Crystals of space group P4/mmm that contain oxygen: calculated band gaps

The following table reports calculated band gaps for 8 crystals of space group P4/mmm that contain oxygen, obtained with TPSS in Quantum ESPRESSO. The structures entering the calculations were taken from an earlier relaxation with r2SCAN. The mean atomic mass is included for reference and is fixed by the formula, independent of the calculations.

```
crystal,band gap (eV),mean atomic mass (u)
Sr2TaAlO6,1.2,48
Ba2TaIrO6,0.0,74
LaScAl2O6,2.2,33
SrHfAl2O6,2.3,42
Ba2HfTiO6,2.6,60
CsNaNb2O6,1.6,44
CsKNb2O6,1.5,45
NaCuO2,0.0,30
```

Across the crystals listed, the mean atomic mass gives no reliable indication of the band gap.